This table records the maximum shift of a host atom, density of states near the Fermi level and outward shift of the neighbours calculated for 8 point defects in crystals that contain iron. The unnamed code was used with LDA throughout.

| crystal | crystal structure | defect | max. shift of a host atom (Å) | DOS within 0.4 eV of the Fermi level (states/eV per atom) | mean outward shift of neighbours (Å) |
|---|---|---|---|---|---|
| Li2FeNiO4 | I-4m2 | Fe-on-Li antisite (site 1 of 2), cell of 32 atoms | 0.18 | 0.65 | -0.1 |
| NaFeAs | P4/nmm | Na vacancy, cell of 23 atoms | 0.10 | 0.62 | 0.0 |
| Fe3CoB2 | Fmm2 | B vacancy, +1.6% biaxial strain in the (010) plane, cell of 23 atoms | 0.05 | 0.94 | 0.0 |
| LiFeP | P4/nmm | Fe vacancy, cell of 23 atoms | 0.04 | 0.45 | 0.0 |
| Fe3CoNi8 | P2/m | Fe vacancy (next to 2 Co and 10 Ni), cell of 23 atoms | 0.03 | 0.93 | 0.0 |
| MnFe3 | P-6m2 | Fe vacancy (next to 12 Fe), cell of 35 atoms | 0.03 | 1.21 | 0.0 |
| Fe3CoNiPt | P3m1 | Co-on-Fe antisite (next to 3 Co, 6 Fe, 3 Ni and 2 Pt), cell of 36 atoms | 0.01 | 0.96 | 0.0 |
| MnFe | CsCl type | Fe-on-Mn antisite, cell of 32 atoms | 0.01 | 1.40 | 0.0 |

Crystals with a higher density of states near the Fermi level mostly had a smaller maximum shift of a host atom. One counterexample was the Fe-on-Li antisite in Li2FeNiO4, whose density of states near the Fermi level of 0.65 states/eV per atom was higher than that of the Fe vacancy in LiFeP, at 0.45 states/eV per atom. Its maximum shift of a host atom, 0.18 Å, was nevertheless larger than the 0.04 Å found for the Fe vacancy in LiFeP. Of the crystals in the table, the Fe-on-Mn antisite in MnFe had the highest density of states near the Fermi level, at 1.40 states/eV per atom, and the Fe vacancy in LiFeP the lowest, at 0.45 states/eV per atom.